**Crystals of space group P3m1: mean nearest-neighbour distance and minimum direct gap**

For 10 crystals of space group P3m1 the table gives mean nearest-neighbour distance and minimum direct gap. The numbers were calculated with PBE, run in Quantum ESPRESSO. Mean atomic mass is read off the composition, so it is not a result of the runs.

| crystal | mean nearest-neighbour distance (Å) | minimum direct gap (eV) | mean atomic mass (u) |
|---|---|---|---|
| SnPb2Se2S | 2.9929 | 0.186 | 121 |
| MgZnHgTe3 | 2.7663 | 0.348 | 112 |
| InSbSe2 | 2.7558 | 1.065 | 99 |
| AlGa5As6 | 2.4848 | 0.320 | 69 |
| YInN2 | 2.2078 | 0.807 | 58 |
| Ga5InN6 | 1.9792 | 0.722 | 46 |
| Zn5CdO6 | 2.0095 | 0.243 | 45 |
| ScGa2InN4 | 2.0242 | 1.098 | 44 |
| Zn3GeO4 | 2.0172 | 0.961 | 42 |
| Si2GeC3 | 1.8147 | 2.556 | 27 |

As the mean atomic mass goes up, the mean nearest-neighbour distance mostly goes up with it. Compare Ga5InN6 and ScGa2InN4. The mean atomic mass of Ga5InN6 is higher (46 u against 44 u), but its mean nearest-neighbour distance is smaller (1.9792 Å against 2.0242 Å). The largest mean nearest-neighbour distance belongs to SnPb2Se2S, at 2.9929 Å, and the smallest mean nearest-neighbour distance to Si2GeC3, at 1.8147 Å.